I calculated the distance to the site's neighbours and change in volume per atom for 7 tellurium-doped crystals with r2SCAN, using GPAW 26.7.0, and put the results in the table below.

| crystal | crystal structure | defect | mean distance to neighbours (Å) | change in volume (%) |
|---|---|---|---|---|
| InCl | Cmcm | Te-doped, cell of 24 atoms | 3.056 | -1.89 |
| InAgSe2 | P3m1 | Te-doped, cell of 36 atoms | 2.698 | 1.09 |
| In3SbP2 | P3m1 | Te-doped, cell of 24 atoms | 2.883 | 1.18 |
| Be2SiGeAs4 | I-4 | Te-doped, cell of 32 atoms | 2.537 | 1.88 |
| B3AsP2 | Imm2 | Te-doped, cell of 30 atoms | 2.215 | 1.92 |
| Al2GaAs3 | P3m1 | Te-doped, cell of 24 atoms | 2.682 | 2.75 |
| B | R-3m | Te-doped, cell of 48 atoms | 2.209 | 5.90 |

Of all the crystals listed, Te-doped InCl has the largest distance to the site's neighbours and Te-doped B the smallest distance to the site's neighbours: 3.056 Å and 2.209 Å, respectively. Broadly, the crystals with a larger change in volume per atom are the ones with a smaller distance to the site's neighbours, though there are exceptions. A case that breaks the pattern is Te-doped In3SbP2. Its change in volume per atom is larger than that of Te-doped InAgSe2 (1.18 % vs. 1.09 %), and still its distance to the site's neighbours is larger, 2.883 Å against 2.698 Å for Te-doped InAgSe2. The 3 crystals that contain indium have a mean distance to the site's neighbours of 2.879 Å. The rest come to 2.411 Å.